For 17 crystals of space group C2/m, the bulk modulus, minimum optical phonon frequency, formation energy and shear modulus were calculated with PET-OMat-S+D3(BJ), using UPET, and are collected in the following table.

| crystal | bulk modulus (GPa) | min. optical phonon at Γ (cm⁻¹) | formation energy (eV/atom) | shear modulus (GPa) |
|---|---|---|---|---|
| NbBiI8 | 13 | 23 | -0.702 | 6.61 |
| MgCdI4 | 19 | 45 | -1.118 | 9.44 |
| Cd2HgCl6 | 21 | 30 | -1.172 | 8.28 |
| ZnCdCl4 | 22 | 55 | -1.332 | 10.13 |
| MgZnCl4 | 24 | 55 | -1.746 | 14.07 |
| Sb6Te8S | 26 | 35 | -0.145 | 15.12 |
| TiGeTe6 | 28 | 23 | -0.302 | 15.41 |
| InTe | 32 | 44 | -0.296 | 14.05 |
| Sc6Te7Se2 | 32 | 58 | -1.287 | 21.49 |
| Sb6Te7Se2 | 33 | 52 | -0.153 | 18.58 |
| RbKLa2Se4 | 34 | 66 | -1.826 | 20.07 |
| ZrSnN2Cl2 | 48 | 52 | -1.200 | 16.17 |
| WMoTe4 | 52 | 28 | -0.182 | 35.93 |
| Y2Sc2InN5 | 173 | 120 | -1.566 | 114.01 |
| Y2ScAlN4 | 184 | 109 | -1.678 | 112.55 |
| Sc4InN5 | 199 | 132 | -1.666 | 135.80 |
| ScAlInN3 | 208 | 122 | -1.035 | 128.72 |

A tendency can be seen for the bulk modulus to be higher where the shear modulus is higher. An exception is seen with Sc6Te7Se2 and ZrSnN2Cl2: Sc6Te7Se2 has the higher shear modulus (21.49 GPa against 16.17 GPa), yet its bulk modulus (32 GPa) is lower than that of ZrSnN2Cl2 (48 GPa). The mean bulk modulus is 162 GPa among the 5 crystals that contain nitrogen and 28 GPa among the others.